# Bromine vacancies: maximum gap near the Fermi level and defect formation energy

The table below lists the maximum gap near the Fermi level and defect formation energy of 9 bromine vacancies, calculated with r2SCAN in VASP 6.6.1.

| crystal | crystal structure | defect | max. gap near the Fermi level (eV) | defect formation energy (eV) |
|---|---|---|---|---|
| CuAgBr2 | P-4m2 | Br vacancy, cell of 31 atoms | 1.8 | 2.2 |
| K2BrCl | P4/mmm | Br vacancy, cell of 31 atoms | 3.9 | 4.6 |
| CaBr2 | – | Br vacancy, sheet, cell of 35 atoms | 3.7 | 4.5 |
| LiBr | wurtzite | Br vacancy, cell of 35 atoms | 3.6 | 1.0 |
| Rb2TeBr6 | Fm-3m | Br vacancy, cell of 35 atoms | 0.8 | 1.7 |
| Li6PBrO5 | F-43m | Br vacancy, cell of 51 atoms | 3.9 | 4.7 |
| Li6BrClO2 | P4/mmm | Br vacancy, cell of 39 atoms | 2.4 | 4.3 |
| Cs2ScCoBr6 | P-3m1 | Br vacancy, cell of 29 atoms | 0.8 | 3.7 |
| CsVBr3 | P6_3/mmc | Br vacancy, cell of 29 atoms | 1.4 | 3.7 |

The defect formation energy ranges from 1.0 eV for the Br vacancy in LiBr up to 4.7 eV for the Br vacancy in Li6PBrO5. Compare the maximum gap near the Fermi level and defect formation energy columns: a larger maximum gap near the Fermi level tends to go with a higher defect formation energy. An exception is the Br vacancy in LiBr: its maximum gap near the Fermi level is larger than that of the Br vacancy in Cs2ScCoBr6 (3.6 eV against 0.8 eV), yet its defect formation energy is lower (1.0 eV against 3.7 eV).